### Results table: bulk modulus, lattice parameter a and shear modulus of crystals of space group Pm that contain phosphorus

The table below lists the bulk modulus, lattice parameter a and shear modulus of 11 crystals of space group Pm that contain phosphorus, calculated with GFN1-xTB in tblite.

```
crystal        bulk modulus (GPa)  a (Å)  shear modulus (GPa)
Al5GaAs2P4                   69.1  5.566                 35.3
Al4AsP2N                     71.1  6.511                 31.4
Al4Ga3InAs2P6                68.2  6.911                 31.4
Al2Ga4As3P3                  61.9  6.916                 32.5
Al2Ga4SbP5                   69.3  6.948                 35.2
AlGaInP3                     71.3  6.950                 33.1
Al2Ga3InAs4P2                63.7  6.973                 29.0
In4AsP3                      63.9  6.994                 22.4
AlGa5As5P                    56.9  6.999                 28.9
AlGa2BiP4                    57.0  7.039                 29.7
In6AsP5                      65.3  7.334                 20.5
```

At the top of the shear modulus range sits Al5GaAs2P4 with 35.3 GPa. At the bottom is In6AsP5 with 20.5 GPa. Where shear modulus is higher, lattice parameter a is usually smaller.

Compare Al2Ga4SbP5 with Al4AsP2N. The shear modulus of Al2Ga4SbP5 is higher (35.2 GPa against 31.4 GPa), yet its lattice parameter a (6.948 Å) is larger than that of Al4AsP2N (6.511 Å). For Al5GaAs2P4 and Al2Ga4SbP5, shear modulus is almost identical at 35.3 GPa and 35.2 GPa, whereas lattice parameter a differs clearly, at 5.566 Å and 6.948 Å. Of the crystals in the table, 8 contain gallium. Their mean shear modulus is 31.9 GPa, compared with 24.8 GPa for the remainder.